**Point defects in crystals that contain silicon: maximum shift of a host atom and outward shift of the neighbours**

Here you find 7 point defects in crystals that contain silicon with their maximum shift of a host atom and outward shift of the neighbours, all calculated with PBEsol using the unnamed plane-wave code.

```
crystal      crystal structure                                                      defect  max. shift of a host atom (Å)  mean outward shift of neighbours (Å)
SiGe2Sn                 Pmn2_1                                Sn vacancy, cell of 31 atoms                          0.630                                 −0.45
ZrSiC2                    P3m1         C vacancy (next to 1 Si and 3 Zr), cell of 31 atoms                          0.143                                 −0.09
Hf2Ti5IrSi8                 Pm                  Ti vacancy (site 4 of 5), cell of 31 atoms                          0.179                                 −0.09
Co2SiGe                   P2_1  Ge vacancy (next to 7 Co, 3 Ge and 3 Si), cell of 31 atoms                          0.167                                 −0.04
NiPd2PtSi4                  Pm           Pd-on-Pt antisite (site 2 of 2), cell of 32 atoms                          0.024                                 −0.01
YbSi                      Cmcm                                Yb vacancy, cell of 31 atoms                          0.075                                  0.01
Ni3PtSi4                    Pm           Pt-on-Ni antisite (site 3 of 3), cell of 32 atoms                          0.114                                  0.07
```

No crystal in the table has an outward shift of the neighbours above that of the Pt-on-Ni antisite in Ni3PtSi4 (0.07 Å) or below that of the Sn vacancy in SiGe2Sn (−0.45 Å). I see a tendency for maximum shift of a host atom and outward shift of the neighbours to move in opposite directions, with some exceptions. Among the exceptions I count the Pt-on-Ni antisite in Ni3PtSi4 and the Pd-on-Pt antisite in NiPd2PtSi4. Here the crystal with the larger maximum shift of a host atom, the Pt-on-Ni antisite in Ni3PtSi4 (0.114 Å against 0.024 Å), has the larger outward shift of the neighbours (0.07 Å against −0.01 Å).